### Lattice parameter b and density of states near the Fermi level of crystals of space group Immm that contain platinum

Below are 9 crystals of space group Immm that contain platinum. The lattice parameter b and density of states near the Fermi level in the table come from PBEsol calculations run in the unnamed code.

| crystal | b (Å) | DOS within 0.2 eV of the Fermi level (states/eV per atom) |
|---|---|---|
| Nb2PtSi2 | 5.21 | 0.35 |
| Ag4Pt | 4.04 | 0.33 |
| Au2Pt | 4.02 | 0.41 |
| Au4Pt | 4.00 | 0.36 |
| NbPt2 | 3.95 | 0.53 |
| Pt2W | 3.94 | 0.55 |
| PtRh2 | 3.82 | 1.58 |
| PtRu2 | 3.78 | 0.80 |
| Ni2Pt | 3.56 | 1.49 |

Ag4Pt sits at the low end with a density of states near the Fermi level of 0.33 states/eV per atom, and PtRh2 at the high end with 1.58 states/eV per atom. There is a tendency for the density of states near the Fermi level to be lower where the lattice parameter b is larger.

An exception to this is Nb2PtSi2 compared with Ag4Pt. Its lattice parameter b is larger (5.21 Å against 4.04 Å), and still its density of states near the Fermi level (0.35 states/eV per atom) is higher than that of Ag4Pt (0.33 states/eV per atom). PtRh2 and PtRu2 have nearly the same lattice parameter b (3.82 Å and 3.78 Å), but clearly different densities of states near the Fermi level: 1.58 states/eV per atom and 0.80 states/eV per atom.